Calculated data: density, band gap and mean nearest-neighbour distance of 10 crystals of three elements. Method: LAK. Program: VASP 6.6.1.

| crystal | density (g/cm³) | band gap (eV) | mean nearest-neighbour distance (Å) |
|---|---|---|---|
| MgGeAs2 (I-42d) | 4.0 | 1.323 | 2.5171 |
| TaNiSi (half-Heusler) | 9.7 | 0.000 | 2.4617 |
| In2BP3 (I-4m2) | 4.4 | 0.864 | 2.3445 |
| MgCo6P4 (P-6m2) | 6.6 | 0.000 | 2.2704 |
| CoMoB (Pnma) | 8.8 | 0.000 | 2.1910 |
| Rh2Bi2O7 (Fd-3m) | 8.7 | 0.000 | 2.0893 |
| GeSnO4 (Pnc2) | 6.6 | 2.210 | 1.9088 |
| SiGeO4 (P-6m2) | 2.4 | 4.742 | 1.6346 |
| TaPO5 (P4/nmm) | 5.8 | 4.528 | 1.6075 |
| B3BiO6 (C2) | 4.9 | 4.293 | 1.4514 |

Density ranges from 2.4 g/cm³ for SiGeO4 to 9.7 g/cm³ for TaNiSi. Band gap and density tend to move in opposite directions. Where the band gap is larger, the density is mostly lower. An example that breaks the trend is TaPO5, whose band gap of 4.528 eV is larger than the 1.323 eV of MgGeAs2, but whose density of 5.8 g/cm³ is higher than the 4.0 g/cm³ of MgGeAs2. Mean density: 4.3 g/cm³ for the 3 crystals that contain germanium, 7.0 g/cm³ for the rest.